Below are the density of states near the Fermi level, density and volume per atom of 10 crystals that contain titanium. All values were calculated at the PBE level with Quantum ESPRESSO 7.5.

```
crystal    structure  DOS within 0.2 eV of the Fermi level (states/eV per atom)  density (g/cm³)  volume per atom (Å³)
TiGa3N4        Pm-3m                                                       0.28             6.53                   9.9
Hf2Ti3N5      I4/mmm                                                       0.39             8.96                  10.6
Zr3Ti2N5        C2/m                                                       0.41             6.51                  11.2
TiNbC2         P-6m2                                                       0.66             6.08                  11.3
TiZnBi2O6     P4/mmm                                                       0.06             8.43                  12.4
TiVSi2          Pmmm                                                       0.70             4.66                  13.8
TiCuRuW         P4mm                                                       0.48            11.29                  14.6
Ti2Cu2Ag         R3m                                                       1.06             7.18                  15.3
TiMo3         P4/mmm                                                       0.81             8.85                  15.7
TiGe2           Immm                                                       0.59             6.54                  16.4
```

The density of states near the Fermi level ranges from 0.06 states/eV per atom for TiZnBi2O6 to 1.06 states/eV per atom for Ti2Cu2Ag. Crystals with a higher density of states near the Fermi level tend to have a larger volume per atom as well, although the trend is not strict. Compare Hf2Ti3N5 with TiZnBi2O6. The density of states near the Fermi level is 0.39 states/eV per atom for Hf2Ti3N5 and 0.06 states/eV per atom for TiZnBi2O6, so it is higher for Hf2Ti3N5, yet the volume per atom of Hf2Ti3N5, 10.6 Å³, is smaller than the 12.4 Å³ of TiZnBi2O6. For the 3 crystals that contain nitrogen, the density of states near the Fermi level averages 0.36 states/eV per atom. The remaining crystals average 0.62 states/eV per atom.